The table below lists density, formation energy and mean nearest-neighbour distance for 16 crystals of space group Cc. All values are calculated, using PET-OMat-S+D3(BJ) in UPET 0.3.1.

```
crystal	density (g/cm³)	formation energy (eV/atom)	mean nearest-neighbour distance (Å)
Al2Se3	3.97	-0.81	2.3659
Al2S3	2.38	-1.15	2.2228
Cd4SiS6	4.42	-0.73	2.3454
GaIn2Sb3	5.60	-0.04	2.7149
In3AsP2	5.02	-0.18	2.5658
Cd4SnS6	4.71	-0.59	2.4766
Ga2S3	3.67	-0.77	2.2555
GaIn2As3	5.46	-0.20	2.5252
Sc2Al2GaSb5	4.39	-0.14	2.6932
Al2Te3	4.67	-0.36	2.5960
Cu2GeS3	4.55	-0.39	2.2395
SiGe5N8	4.91	-0.38	1.8009
Ga2Se3	5.10	-0.57	2.4001
Cs3La3Si2Br4	4.14	-1.18	3.1153
Ga2Te2Se	5.44	-0.37	2.4901
Cd4GeS6	4.63	-0.63	2.3893
```

The density ranges from 2.38 g/cm³ for Al2S3 to 5.60 g/cm³ for GaIn2Sb3. Formation energy and density tend to go together. Where the formation energy is higher, the density is usually higher too. It doesn't hold for every pair. Sc2Al2GaSb5 has a formation energy of -0.14 eV/atom and Ga2Se3 one of -0.57 eV/atom. Still, the density of Sc2Al2GaSb5 (4.39 g/cm³) is lower than that of Ga2Se3 (5.10 g/cm³). Group the crystals by whether they contain indium. The 3 that do have a mean density of 5.36 g/cm³. The others come to 4.38 g/cm³. In Cd4SiS6 4.42 g/cm³, Cd4GeS6 4.63 g/cm³, Cd4SnS6 4.71 g/cm³, one element is replaced by the next one down its group. Each step raises the density.